**Computed net spin moments per atom in a set of crystals of three elements**

The table below lists net spin moments per atom for 9 crystals of three elements, calculated with r2SCAN in VASP. Before these calculations, the structures were relaxed with PBEsol, which is not the method used here. The column for mean atomic mass is obtained from the formula of each crystal and not from the calculations.

| crystal | mean atomic mass (u) | net moment per atom (μB) |
|---|---|---|
| FeIr3Sn4 (R3) | 138 | 0.2 |
| Fe2Pd3Pt3 (P4mm) | 127 | 1.1 |
| Ce2AsN (P3m1) | 92 | 0.5 |
| Fe5Co4Pt (P4/mmm) | 71 | 2.2 |
| CrIn2O4 (spinel) | 49 | 0.0 |
| Cd2Co3O5 (I-4m2) | 48 | 0.9 |
| Nb3VO8 (C222) | 38 | 0.1 |
| ZnNi4O5 (R-3m) | 38 | 0.8 |
| KCrH3 (cubic perovskite) | 19 | 0.8 |

The largest net spin moment per atom in the table is that of Fe5Co4Pt, at 2.2 μB, and the smallest is that of CrIn2O4, at 0.0 μB. The values of the mean atomic mass and of the net spin moment per atom appear unrelated in this table. The 3 crystals that contain iron have a mean net spin moment per atom of 1.2 μB. The others have a mean of 0.5 μB.